This table contains density of states near the Fermi level and change in volume per atom of 16 point defects in crystals that contain lanthanum. The values come from r2SCAN calculations run in VASP.

```
crystal   crystal structure                      defect  DOS within 0.4 eV of the Fermi level (states/eV per atom)  change in volume (%)
LaRhGe3                I4mm                    16.7% Sb                                                       0.31                 5.093
La3AlO                Pm-3m   S-doped, cell of 40 atoms                                                       0.66                 3.549
LaRu2P2              I4/mmm  Sb-doped, cell of 25 atoms                                                       0.46                 2.319
Sr3LaSi8                R32  As-doped, cell of 24 atoms                                                       0.32                 1.255
LaMg2Ni                Cmcm                    16.7% Pd                                                       0.57                 1.145
LaIn5Rh              P4/mmm  Pb-doped, cell of 28 atoms                                                       0.40                 0.790
LaAu                   Cmcm   K-doped, cell of 24 atoms                                                       0.77                 0.716
LaCu2Si2             I4/mmm  Ge-doped, cell of 25 atoms                                                       0.27                 0.608
LaPt3Si                P4mm  Ge-doped, cell of 30 atoms                                                       0.48                 0.543
LaCu2Sn2             P4/nmm                      25% Sb                                                       0.28                 0.058
La3Al11                Immm  Zn-doped, cell of 28 atoms                                                       0.32                −0.138
LaB6                  Pm-3m  Ca-doped, cell of 28 atoms                                                       0.11                −0.298
LaAl3Ag                I4mm  Si-doped, cell of 45 atoms                                                       0.28                −0.523
La2CuO4                Cmce                     12.5% N                                                       0.23                −1.497
LaCeO2                 R-3m  Lu-doped, cell of 28 atoms                                                       1.09                −1.807
LaPd2Ge2             I4/mmm  Zr-doped, cell of 25 atoms                                                       0.50                −2.642
```

The change in volume per atom ranges from −2.642 % for Zr-doped LaPd2Ge2 to 5.093 % for LaRhGe3 with 16.7% Sb. No clear relation between density of states near the Fermi level and change in volume per atom is seen in this table.